## Computed change in volume per atom, distance to the site's neighbours and density of states near the Fermi level for a set of point defects in crystals that contain aluminium

For 8 point defects in crystals that contain aluminium, the change in volume per atom, distance to the site's neighbours and density of states near the Fermi level listed here were calculated with PBEsol, using VASP.

| crystal | crystal structure | defect | change in volume (%) | mean distance to neighbours (Å) | DOS within 0.4 eV of the Fermi level (states/eV per atom) |
|---|---|---|---|---|---|
| AlInPt | I-4m2 | 25% Ag, +3.6% biaxial strain in the (001) plane | 1.093 | 2.7774 | 0.372 |
| TaAl3 | I4/mmm | Hf-doped, cell of 36 atoms | 0.876 | 2.8340 | 0.210 |
| LaScAl4 | Pmma | Cd-doped, cell of 24 atoms | 0.925 | 2.7615 | 0.605 |
| AlGa3AsN3 | P3m1 | 16.7% C | 0.504 | 1.9930 | 0.130 |
| AlCoCu | P3m1 | 11.1% Pt | 1.212 | 2.6231 | 0.838 |
| ScAl2 | cubic Laves | Cd-doped, cell of 24 atoms | 1.064 | 2.6959 | 0.596 |
| Al4NiCu | P3m1 | Ge-doped, cell of 24 atoms | 0.147 | 2.4435 | 0.381 |
| AlCo | NiAs type | 25% In | 7.788 | 2.7195 | 0.874 |

Broadly, the density of states near the Fermi level and the change in volume per atom move in the same direction: the higher the one, the larger the other, with some exceptions. One exception is Cd-doped LaScAl4: its density of states near the Fermi level is higher than that of AlInPt with 25% Ag (0.605 states/eV per atom against 0.372 states/eV per atom), yet its change in volume per atom, 0.925 %, is smaller than that of AlInPt with 25% Ag, 1.093 %. In the comparison of Ge-doped Al4NiCu with Hf-doped TaAl3, the tendency is also broken. Here Ge-doped Al4NiCu shows the higher density of states near the Fermi level, 0.381 states/eV per atom as opposed to 0.210 states/eV per atom, but a change in volume per atom of 0.147 % that is smaller than the 0.876 % of Hf-doped TaAl3. At the top of the range in density of states near the Fermi level stands AlCo with 25% In with 0.874 states/eV per atom, while AlGa3AsN3 with 16.7% C, with 0.130 states/eV per atom, sits at the bottom.